**The mean nearest-neighbour distance, density and formation energy of crystals of space group Imm2**

For 18 crystals of space group Imm2 we have calculated the mean nearest-neighbour distance, density and formation energy with PBEsol, using VASP, and the results are collected in the following table. The mean atomic mass needs no calculation of this kind, since the formula determines it.

```
crystal	mean atomic mass (u)	mean nearest-neighbour distance (Å)	density (g/cm³)	formation energy (eV/atom)
FeCoS2	44.72	2.2677	6.3	-0.429
Zn2SnTeSe2	89.17	2.7299	6.7	-0.314
LaAl2BiO6	49.78	1.9981	7.7	-2.829
B5As2N3	24.59	1.6488	4.8	-0.301
Al3GaInSb5	87.43	2.6831	4.8	-0.096
Au2SnS3	101.47	2.4082	7.3	-0.077
YSc2In2N5	47.85	2.2764	6.4	-1.101
Al2Ga3As2P3	50.59	2.3855	4.0	-0.414
SrSn6N8	60.80	2.0670	5.5	0.059
Ti3TaAl8	45.03	2.7128	4.8	-0.389
NaNO2	17.25	1.5662	2.2	-0.965
Mg2PbTe2Se	98.33	2.7503	4.7	-0.646
In7P6N	71.69	2.4348	5.0	-0.128
TiSiGeSnO8	32.94	1.8565	5.5	-2.305
MgHg4Se4S	117.46	2.6005	7.1	-0.410
B3Sb2As	58.48	2.1360	5.9	0.271
Zr2Hf2CN3	74.18	2.2513	10.4	-1.769
Nb2AsP	72.93	2.5413	7.4	-0.921
```

As a broad tendency, the crystals with the higher mean atomic mass are also those with the larger mean nearest-neighbour distance, but the tendency admits exceptions. One departure from the rule is found in Zr2Hf2CN3, whose mean atomic mass of 74.18 u is higher than the 45.03 u of Ti3TaAl8, while its mean nearest-neighbour distance of 2.2513 Å is smaller than the 2.7128 Å of Ti3TaAl8. The comparison of SrSn6N8 with YSc2In2N5 likewise runs against the trend. The mean atomic mass of SrSn6N8 is higher (60.80 u versus 47.85 u), but its mean nearest-neighbour distance of 2.0670 Å is smaller than the 2.2764 Å of YSc2In2N5. The largest mean nearest-neighbour distance in the table belongs to Mg2PbTe2Se (2.7503 Å), the smallest to NaNO2 (1.5662 Å).